All 6 point defects in crystals that contain sulfur in the table were run through VASP 6.6.1 with SCAN+rVV10 to obtain their change in volume per atom, gap between filled and empty levels and distance to the site's neighbours.

| crystal | crystal structure | defect | change in volume (%) | gap between filled and empty levels (eV) | mean distance to neighbours (Å) |
|---|---|---|---|---|---|
| GaS | P6_3/mmc | 25% C | -5.877 | 0.00 | 2.196 |
| ScZrAgS4 | Imma | O-doped, cell of 28 atoms | -2.502 | 0.80 | 2.254 |
| TiS3 | P2_1/m | Te-doped, cell of 32 atoms | 2.660 | 0.52 | 2.378 |
| AlAgS2 | P3m1 | 12.5% Se | 1.915 | 2.05 | 2.471 |
| Cu2ZnSnS4 | I-42m | Lu-doped, cell of 32 atoms | 0.717 | 0.00 | 2.512 |
| TiS2 | I4_1/amd | Sb-doped, cell of 24 atoms | 3.194 | 0.00 | 2.561 |

Sorting by change in volume per atom roughly sorts by distance to the site's neighbours as well, with a larger change in volume per atom usually meaning a larger distance to the site's neighbours. An exception is Te-doped TiS3 against Lu-doped Cu2ZnSnS4. Its change in volume per atom is larger (2.660 % against 0.717 %), yet its distance to the site's neighbours is smaller (2.378 Å against 2.512 Å).